**The surface energy, mean nearest-neighbour distance, work function and density of states near the Fermi level of films that contain magnesium**

For this report I calculated the surface energy, mean nearest-neighbour distance, work function and density of states near the Fermi level of 16 films that contain magnesium with PBEsol, using the unnamed plane-wave code, and the results are collected in the table.

```
crystal,crystal structure,film,surface energy (J/m²),mean nearest-neighbour distance (Å),work function (eV),DOS within 0.2 eV of the Fermi level (states/eV per atom)
YMgAg(10-10),P-62m,19.6 Å,1.3,2.88,3.275,0.938
MgNbPt2(110),P4/mmm,6.1 Å,2.1,2.74,4.424,0.543
BaMgAgGe2(100),I-4m2,9.0 Å,0.9,2.75,3.404,0.452
MgZnCuO3(11-20),P3m1,8.0 Å,1.0,1.89,4.913,0.387
TmMg3(111),Cu3Au type,5.4 Å,0.7,3.21,3.556,3.115
LaMg2Zn2(100),I4/mmm,6.5 Å,1.0,2.72,3.356,0.907
MgPd2Pt5(100),I4/mmm,5.8 Å,2.2,2.70,5.217,1.396
MgSc(110),CsCl type,12.6 Å,1.2,3.05,3.843,1.373
MgGa3Ni4(10-10),R-3m,5.9 Å,1.7,2.39,4.213,0.608
MgCu4P2(001),P4_2/mnm,3.7 Å,1.0,2.25,4.135,0.179
MgAl2Cu(001),Cmcm,7.0 Å,1.6,2.48,3.978,0.406
MgB2(10-11),P6/mmm,10.6 Å,2.0,1.94,3.611,0.268
MgSc2N(10-10),P6_3/mmc,11.1 Å,1.5,2.38,3.090,0.870
Mg3RuC4(100),Immm,5.1 Å,1.4,1.79,4.085,0.560
MgSi(010),P-1,5.8 Å,0.8,2.55,3.287,0.309
MgTi(110),CsCl type,14.1 Å,1.2,2.77,3.633,1.387
```

I found the highest density of states near the Fermi level for TmMg3(111), at 3.115 states/eV per atom, while the lowest belongs to MgCu4P2(001), at 0.179 states/eV per atom. When I compared the mean nearest-neighbour distance with the density of states near the Fermi level, a larger mean nearest-neighbour distance was most of the time linked to a higher density of states near the Fermi level.

An example that breaks the pattern is MgSi(010) compared with Mg3RuC4(100). Its mean nearest-neighbour distance (2.55 Å) is larger than that of Mg3RuC4(100) (1.79 Å), and still its density of states near the Fermi level (0.309 states/eV per atom) is lower than the 0.560 states/eV per atom of Mg3RuC4(100). The comparison of BaMgAgGe2(100) with MgSc2N(10-10) breaks the tendency too: BaMgAgGe2(100) has a larger mean nearest-neighbour distance, 2.75 Å rather than 2.38 Å, but a density of states near the Fermi level that is lower, 0.452 states/eV per atom rather than 0.870 states/eV per atom. The 3 crystals that contain copper have a mean density of states near the Fermi level of 0.324 states/eV per atom, while the others have a mean of 0.979 states/eV per atom.